# Calculated effective electron mass and band gap of crystals of space group P3m1

The 19 crystals of space group P3m1 in the table were treated with PBEsol in Quantum ESPRESSO, and their effective electron mass and band gap are given as calculated. The column of mean atomic mass is fixed by the composition and does not depend on the calculations.

\begin{tabular}{lrrr}
\hline
crystal & electron mass (mₑ) & mean atomic mass (u) & band gap (eV) \\
\hline
Zn4TeSe3 & 0.09 & 78 & 0.5 \\
Mg2HgTe3 & 0.06 & 105 & 0.5 \\
ZnCdSe2 & 0.07 & 84 & 0.6 \\
MgCd7Se8 & 0.07 & 90 & 0.6 \\
ZnPb3Se2S2 & 0.48 & 114 & 0.8 \\
Ga2B2PN3 & 0.28 & 29 & 0.8 \\
Al4GaInP6 & 0.34 & 40 & 1.0 \\
ZnBeCdTe3 & 0.11 & 95 & 1.1 \\
Al6As5P & 0.32 & 47 & 1.3 \\
ZnBeTeSe & 0.15 & 70 & 1.3 \\
KLiS2 & 0.60 & 28 & 1.3 \\
MgZn3Se4 & 0.11 & 67 & 1.4 \\
CaZn2SeS2 & 0.16 & 52 & 1.6 \\
Ti2SiPbO8 & 0.78 & 38 & 1.6 \\
ZrHfTiO6 & 1.74 & 46 & 1.9 \\
Al2GaN3 & 0.28 & 28 & 2.9 \\
Si3SnO8 & 0.77 & 28 & 3.2 \\
Mg3BeO4 & 0.38 & 18 & 3.9 \\
CsNaSnF6 & 0.64 & 43 & 5.2 \\
\hline
\end{tabular}

ZrHfTiO6 has the largest effective electron mass in the table, at 1.74 mₑ, and Mg2HgTe3 the smallest, at 0.06 mₑ. Ordered by band gap, the crystals fall roughly into the same order of effective electron mass. The trend does not hold for MgZn3Se4 relative to ZnPb3Se2S2. The band gap is larger for MgZn3Se4 (1.4 eV) than for ZnPb3Se2S2 (0.8 eV), while the effective electron mass is smaller for MgZn3Se4 (0.11 mₑ) than for ZnPb3Se2S2 (0.48 mₑ). Comparing Al2GaN3 with KLiS2 gives a further deviation, since Al2GaN3 combines the larger band gap (2.9 eV, against 1.3 eV for KLiS2) with the smaller effective electron mass (0.28 mₑ, against 0.60 mₑ). The 4 crystals that contain oxygen have a mean effective electron mass of 0.92 mₑ, the others one of 0.25 mₑ. Calculated with PBEsol, band gaps tend to fall short of measured ones.